**Crystals that contain oxygen: volume per atom, minimum direct gap and density**

This table gives the volume per atom, minimum direct gap and density of 13 crystals that contain oxygen as calculated with r2SCAN in the unnamed plane-wave code. The mean atomic mass in the table is not a calculated result but follows directly from the formula.

```
crystal            structure  volume per atom (Å³)  mean atomic mass (u)  minimum direct gap (eV)  density (g/cm³)
Ba3HfSn2O9            P4/mmm                14.264                    65                      2.5             7.54
WO3                ReO3 type                13.679                    58                      2.0             7.04
HfTiO4                 F-43m                27.006                    48                      4.6             2.98
KAs4IO6               P6/mmm                18.785                    47                      3.6             4.14
NbInO4                 P-4m2                11.229                    45                      2.7             6.70
Ca2ZrHfO6               I4/m                13.059                    45                      4.5             5.67
TaVO5                    P-1                11.079                    45                      2.2             6.68
SbAsO4                  Pnna                12.656                    43                      2.9             5.70
CdSeO4                  Cmcm                14.322                    43                      3.0             4.93
Zr3GeO8               P4/mmm                10.564                    40                      0.6             6.21
ZrGeO4                  C2/m                13.002                    38                      4.6             4.85
SrTiO3      cubic perovskite                11.928                    37                      2.6             5.11
ZrSi2O6                 C222                17.039                    27                      5.8             2.64
```

No crystal here exceeds ZrSi2O6 in minimum direct gap, which reaches 5.8 eV, and none falls below Zr3GeO8, which comes to 0.6 eV. As a rule, where the minimum direct gap is larger, the density is lower. Compare Ba3HfSn2O9 with Zr3GeO8: although Ba3HfSn2O9 has the larger minimum direct gap, 2.5 eV as opposed to 0.6 eV, its density (7.54 g/cm³) is higher than that of Zr3GeO8 (6.21 g/cm³).